**Calculated lattice parameter a, Poisson's ratio and elastic constant C12 of crystals with the Heusler structure that contain molybdenum**

The lattice parameter a, Poisson's ratio and elastic constant C12 of 13 crystals with the Heusler structure that contain molybdenum were calculated with MACE 0.3.16 at the MACE-MPA-0 level and are collected in the table.

| crystal | a (Å) | Poisson's ratio | C12 (GPa) |
|---|---|---|---|
| ZrNbMo2 | 6.5913 | 0.44 | 138.64 |
| TaNbMo2 | 6.4696 | 0.37 | 159.63 |
| TiNbMo2 | 6.4227 | 0.41 | 114.73 |
| TiTaMo2 | 6.4171 | 0.39 | 115.32 |
| NbWMo2 | 6.4021 | 0.33 | 190.73 |
| NbAlMo2 | 6.3826 | 0.45 | 156.39 |
| Ta2CoMo | 6.2882 | 0.33 | 179.86 |
| NbNiMo2 | 6.2212 | 0.43 | 225.25 |
| AlRu2Mo | 6.1143 | 0.38 | 250.02 |
| AlOs2Mo | 6.1035 | 0.39 | 327.17 |
| MnMo2Si | 5.9856 | 0.41 | 201.37 |
| V2FeMo | 5.9624 | 0.35 | 196.79 |
| AlFe2Mo | 5.8610 | 0.32 | 175.29 |

The elastic constant C12 ranges from 114.73 GPa for TiNbMo2 to 327.17 GPa for AlOs2Mo. Crystals with a larger lattice parameter a tend to have a lower elastic constant C12. Compare NbNiMo2 and AlFe2Mo: 6.2212 Å against 5.8610 Å for the lattice parameter a, but 225.25 GPa against 175.29 GPa for the elastic constant C12, so the elastic constant C12 of NbNiMo2 is higher despite its larger lattice parameter a. Averaged over the 4 crystals that contain aluminium, the elastic constant C12 is 227.22 GPa. For the others it is 169.15 GPa.